The table below gives the band gaps of 12 crystals that contain nitrogen, calculated with GLLB-SC in GPAW 26.7.0. The structures were not relaxed in these calculations but had been relaxed with LDA before. Unlike the other columns, the mean atomic mass is taken from the formula rather than from the calculations.

```
crystal       structure  band gap (eV)  mean atomic mass (u)
GaInN2           Pmn2_1            1.4                  53.1
Si5GeN8             I-4            6.0                  23.2
Y2BrNF2           P-6m2            5.0                  51.6
Y3In5N8            Cmm2            2.1                  59.6
SrZrN2             R-3m            1.7                  51.7
SnH5CBr3N2         Amm2            1.2                  33.6
GaAlN2             P3m1            4.8                  31.2
GaN         zinc blende            3.2                  41.9
ZnSiN2           Pna2_1            5.5                  30.4
KNO3               Pnma            5.4                  20.2
ScIn5N6            P31m            1.7                  58.6
SrHfN2             R-3m            1.7                  73.5
```

There is a general tendency for the band gap to be smaller where the mean atomic mass is higher. For Y3In5N8 and SnH5CBr3N2 the tendency is reversed. The mean atomic mass is 59.6 u for Y3In5N8 and 33.6 u for SnH5CBr3N2, while the band gap is 2.1 eV and 1.2 eV, so that the band gap of Y3In5N8 is larger despite its higher mean atomic mass. At 6.0 eV, the band gap of Si5GeN8 is the largest in the table. That of SnH5CBr3N2, at 1.2 eV, is the smallest.